# Calculated minimum direct gap, density and lattice parameter a of crystals of space group P4/nmm

We calculate the minimum direct gap, density and lattice parameter a of 7 crystals of space group P4/nmm with WC, using GPAW, and collect the results in the table below.

| crystal | minimum direct gap (eV) | density (g/cm³) | a (Å) |
|---|---|---|---|
| WO3 | 0.55 | 6.9 | 5.32 |
| KMgBi | 0.53 | 4.6 | 4.87 |
| KMgSb | 1.36 | 3.3 | 4.78 |
| KMgAs | 1.25 | 2.9 | 4.53 |
| KMgP | 1.81 | 2.1 | 4.42 |
| SrBrF | 5.05 | 4.9 | 4.18 |
| SrClF | 5.75 | 4.1 | 4.09 |

You can see a tendency for the lattice parameter a to be smaller where the minimum direct gap is larger. Compare WO3 and KMgBi: the minimum direct gap is 0.55 eV for WO3 and 0.53 eV for KMgBi, while the lattice parameter a is 5.32 Å and 4.87 Å. So WO3 has the larger minimum direct gap but a larger lattice parameter a. Take the series KMgP 1.81 eV, KMgAs 1.25 eV, KMgSb 1.36 eV, KMgBi 0.53 eV: one element moves down its group, and the minimum direct gap shows no uniform rise or fall. Averaged over the 4 crystals that contain potassium, the minimum direct gap comes to 1.24 eV. The other crystals give a mean of 3.78 eV. Of all entries, SrClF shows the largest minimum direct gap (5.75 eV) and KMgBi the smallest (0.53 eV).